Comparison of crystals of space group Pm by calculated maximum zone-centre phonon frequency without LO shift and estimated Vickers hardness

The maximum zone-centre phonon frequency without LO shift and estimated Vickers hardness of 10 crystals of space group Pm are listed in the table below. All values were calculated with PET-MAD-S 1.6 in UPET 0.3.1.

```
crystal      max. phonon at Γ, no LO shift (cm⁻¹)  estimated Vickers hardness (GPa)
In2AsP                                      313.3                               4.0
GaIn3SbP3                                   322.6                               4.4
Ga8Sb2As3P3                                 360.4                               6.2
Al4Sb2AsP                                   398.2                               5.3
Al7GaP8                                     434.9                               7.3
Si6Ge3Sn7                                   442.6                               4.5
Si5Sn7                                      446.7                               4.4
GaIn3N4                                     622.7                               9.7
Si3Ge2SnC2                                  813.6                               9.6
Ge5SnN8                                     934.8                              10.3
```

Values of the maximum zone-centre phonon frequency without LO shift range from 313.3 cm⁻¹ for In2AsP to 934.8 cm⁻¹ for Ge5SnN8. Crystals with a higher estimated Vickers hardness tend to have a higher maximum zone-centre phonon frequency without LO shift as well. An exception to this tendency is provided by Ga8Sb2As3P3 and Si5Sn7: Ga8Sb2As3P3 has the higher estimated Vickers hardness of the two (6.2 GPa against 4.4 GPa), yet its maximum zone-centre phonon frequency without LO shift (360.4 cm⁻¹) is lower than that of Si5Sn7 (446.7 cm⁻¹). For the remaining crystals the mean maximum zone-centre phonon frequency without LO shift is 414.1 cm⁻¹, whereas for the 3 crystals that contain germanium it is 730.3 cm⁻¹.